## Calculated density, formation energy, volume per atom and density of states near the Fermi level of crystals that contain oxygen

Each row of the table corresponds to one of 9 crystals that contain oxygen and gives its density, formation energy, volume per atom and density of states near the Fermi level. The values were calculated with PBEsol using VASP 6.6.1.

| crystal | structure | density (g/cm³) | formation energy (eV/atom) | volume per atom (Å³) | DOS within 0.2 eV of the Fermi level (states/eV per atom) |
|---|---|---|---|---|---|
| ScV2AgO6 | P4/mmm | 5.618 | −2.182 | 10.37 | 0.4 |
| NdNiO3 | cubic perovskite | 8.018 | −2.157 | 10.39 | 1.7 |
| NbVO4 | Cmmm | 5.341 | −2.590 | 10.77 | 0.6 |
| SrFeNO2 | P4/mmm | 5.732 | −1.331 | 10.98 | 0.4 |
| ScAlGa2O6 | P4/mmm | 4.482 | −1.572 | 11.39 | 0.6 |
| KLaTaFeO6 | F-43m | 6.876 | −2.524 | 12.34 | 0.2 |
| MgNbO3 | cubic perovskite | 4.429 | −2.283 | 12.39 | 0.3 |
| MoTeO4 | Cmmm | 6.274 | −1.341 | 12.68 | 0.3 |
| Ba2CuCl2O2 | I4/mmm | 5.435 | −2.158 | 19.25 | 0.1 |

The density of states near the Fermi level is highest for NdNiO3, with 1.7 states/eV per atom, and lowest for Ba2CuCl2O2, with 0.1 states/eV per atom. In general, the volume per atom runs against the density of states near the Fermi level: where the density of states near the Fermi level is higher, the volume per atom is usually smaller. One departure from this trend is NbVO4: its density of states near the Fermi level of 0.6 states/eV per atom is higher than that of ScV2AgO6 (0.4 states/eV per atom), yet its volume per atom, 10.77 Å³, is larger than the 10.37 Å³ of ScV2AgO6.